### Crystals that contain germanium and their maximum atomic spin moment and volume per atom

The table below lists maximum atomic spin moment and volume per atom for 14 crystals that contain germanium. All values were calculated with PBEsol in VASP.

| crystal | max. spin moment of an atom (μB) | volume per atom (Å³) |
|---|---|---|
| CoGe2 (CdI2 type) | 0.00 | 14.141 |
| Co5Ni2Si2Ge2 (P3m1) | 0.09 | 11.330 |
| CoNiGe (P3m1) | 0.16 | 11.238 |
| V6GaGe (Pm-3) | 0.17 | 13.112 |
| TaNb2Co3SiGe2 (Amm2) | 0.38 | 13.526 |
| CoMoGe (P-62m) | 0.71 | 13.134 |
| VNiSiGe (Pmn2_1) | 0.74 | 12.639 |
| CrNiGe (P6_3/mmc) | 1.71 | 12.019 |
| Cr3Fe3Ge2 (Amm2) | 1.96 | 11.614 |
| Mn3Ge2Pb (P6/mmm) | 2.02 | 15.782 |
| CrGe (P6_3/mmc) | 2.08 | 18.128 |
| BaMnGe2 (I4/mmm) | 2.53 | 23.033 |
| MnTl2GeTe4 (I-42m) | 4.06 | 29.360 |
| EuGeN2 (P3m1) | 6.38 | 15.354 |

Crystals with a larger maximum atomic spin moment mostly have a larger volume per atom as well. It is a tendency, not a strict rule. Cr3Fe3Ge2 and CoGe2 go against this. Cr3Fe3Ge2 has the larger maximum atomic spin moment, 1.96 μB against 0.00 μB. Yet its volume per atom is smaller, 11.614 Å³ against 14.141 Å³. A further case is CrNiGe next to TaNb2Co3SiGe2. The maximum atomic spin moment is 1.71 μB for CrNiGe and 0.38 μB for TaNb2Co3SiGe2, which makes it larger for CrNiGe. The volume per atom of CrNiGe, at 12.019 Å³, is still smaller than that of TaNb2Co3SiGe2, at 13.526 Å³. For the 5 crystals that contain cobalt, I get a mean maximum atomic spin moment of 0.27 μB. The remaining ones give 2.41 μB.